**Calculated elastic constant C12 and mean nearest-neighbour distance for crystals of four elements**

Calculations with PBEsol in GPAW 26.7.0 give the elastic constant C12 and mean nearest-neighbour distance of 15 crystals of four elements. The table collects the results. The column for mean atomic mass is taken from the formula alone, not from the calculations.

```
crystal      structure  C12 (GPa)  mean nearest-neighbour distance (Å)  mean atomic mass (u)
Al2GaIn3Sb6      P-4m2         23                                 2.70                  99.9
KLiCdTe2         I-4m2          7                                 3.01                  82.7
ZnSiCS             R3m         67                                 2.03                  34.4
Zn2HgTeS2         P3m1         41                                 2.43                  87.2
Na2Zn2SeC         P4mm         36                                 2.44                  44.6
HfNbCN          P4/mmm        245                                 2.23                  74.4
CsNaGeBr6        F-43m          7                                 2.69                  78.7
La2ScAlO6       P4/mmm        127                                 2.07                  44.6
CsNaGeF6         F-43m         25                                 2.03                  38.1
CsRbCa2I6       P4/mmm          7                                 3.29                 106.0
KLiMgTe2         I-4m2          7                                 2.99                  65.1
Al4SbAs2P        I-42m         53                                 2.44                  51.3
KAgMo2C2         P-6m2         77                                 2.29                  60.5
TiSnPb2O6         P4mm         84                                 2.05                  67.7
Mg2HfSnO6           R3        121                                 2.04                  44.2
```

The elastic constant C12 and the mean nearest-neighbour distance tend to move in opposite directions. Where the elastic constant C12 is higher, the mean nearest-neighbour distance is mostly smaller. Not every pair follows this. KAgMo2C2 has an elastic constant C12 of 77 GPa, and CsNaGeF6 one of 25 GPa. The mean nearest-neighbour distance of KAgMo2C2 is larger, however, at 2.29 Å compared with 2.03 Å. On average, the elastic constant C12 is 111 GPa for the 3 crystals that contain oxygen, and 50 GPa for the rest.

Calculations of this kind do not show whether all of these crystals can be made. Some of them exist only on paper.